# Calculated net spin moment per atom and band gap on the k-point mesh of crystals that contain manganese

Below are the net spin moment per atom and band gap on the k-point mesh of 9 crystals that contain manganese. These were computed, not measured. We used PBE+U as run in VASP 6.6.1. Gaps under 0.1 eV are given as zero.

```
crystal,net moment per atom (μB),gap on the k-point mesh (eV)
Mn3CoAg3O8 (P-1),0.87,0.0
Mn2Os2O7 (Fd-3m),0.72,0.0
Mn2SnPb2O8 (C2),0.31,0.7
Sr3MnSb2O9 (P6_3/mmc),0.33,1.3
MnCr2FeO6 (C2/c),0.30,1.4
Na3MnCo3O8 (R-3m),0.20,1.8
Mn2BO3F (Pnma),0.00,2.4
KNaMnF4 (P4/mmm),0.00,2.8
Ta2MnBi2O9 (Cmc2_1),0.00,2.9
```

We saw a tendency in the table. Where the band gap on the k-point mesh was larger, the net spin moment per atom was mostly smaller. Sr3MnSb2O9 went against this. Its band gap on the k-point mesh was larger than that of Mn2SnPb2O8 (1.3 eV against 0.7 eV). Yet its net spin moment per atom was larger: 0.33 μB against 0.31 μB.